### Minimum optical phonon frequency and elastic constant C33 in crystals of space group R-3m that contain tellurium

Listed are 11 crystals of space group R-3m that contain tellurium with their minimum optical phonon frequency and elastic constant C33, as calculated with rVV10 in the unnamed plane-wave code.

| crystal | min. optical phonon at Γ (cm⁻¹) | C33 (GPa) |
|---|---|---|
| Sc2GeTe4 | 41.3 | 52 |
| Ga2Te2Se | −86.8 | 50 |
| Sc2Te2Se | 51.3 | 50 |
| Sc2SnTe4 | 39.4 | 49 |
| Sc2PbTe4 | 38.9 | 49 |
| PbAs2Te2Se2 | 33.4 | 47 |
| PbSb2Te2S2 | 30.6 | 47 |
| GeBiSbTe4 | −25.1 | 46 |
| As2Te2Se | 38.4 | 41 |
| Hf3TiTe8 | 19.8 | 38 |
| Sn3TeSe8 | 46.0 | 32 |

Sc2Te2Se has the highest minimum optical phonon frequency in the table, at 51.3 cm⁻¹, and Ga2Te2Se the lowest, at −86.8 cm⁻¹. Minimum optical phonon frequency and elastic constant C33 are not clearly related in these crystals. Along Sc2GeTe4 41.3 cm⁻¹, Sc2SnTe4 39.4 cm⁻¹, Sc2PbTe4 38.9 cm⁻¹, with one element descending its group, the minimum optical phonon frequency drops at every step.

Any negative entry in the phonon frequency table stands for an imaginary frequency and marks the structure as not stable in this form.